We calculated the volume per atom and formation energy of 13 crystals that contain gallium with revPBE+D3. The calculations used SIESTA. The table gives the results.

| crystal | volume per atom (Å³) | formation energy (eV/atom) |
|---|---|---|
| GaIn3Sb4 (P-43m) | 34.359 | −0.1475 |
| GaIn3As4 (P-43m) | 27.915 | −0.2865 |
| Al3GaO6 (Cm) | 9.755 | −2.6822 |
| GaSe (P-6m2) | 25.583 | −0.6504 |
| GaS (P-6m2) | 22.026 | −0.8008 |
| GaIn2Sb3 (I-4m2) | 33.856 | −0.1542 |
| Ga4AsP3 (P-43m) | 21.508 | −0.4412 |
| AlGa3O6 (Cm) | 10.478 | −2.1090 |
| Ga2O3 (C2/m) | 10.919 | −1.8197 |
| Ga4SbP3 (P-43m) | 22.875 | −0.3410 |
| AlGaO3 (C2/m) | 10.054 | −2.4093 |
| Ga4GeO8 (C2/m) | 11.350 | −1.8105 |
| GaIn2As3 (I-4m2) | 27.465 | −0.3000 |

For formation energy, GaIn3Sb4 stands at the top with −0.1475 eV/atom. Al3GaO6 stands at the bottom with −2.6822 eV/atom. Crystals with a larger volume per atom tend to have a higher formation energy. An exception is GaSe. Its volume per atom of 25.583 Å³ is larger than the 21.508 Å³ of Ga4AsP3. Its formation energy of −0.6504 eV/atom is lower than the −0.4412 eV/atom of Ga4AsP3. On average, the formation energy is −2.1661 eV/atom for the 5 crystals that contain oxygen. For the rest, it is −0.3902 eV/atom.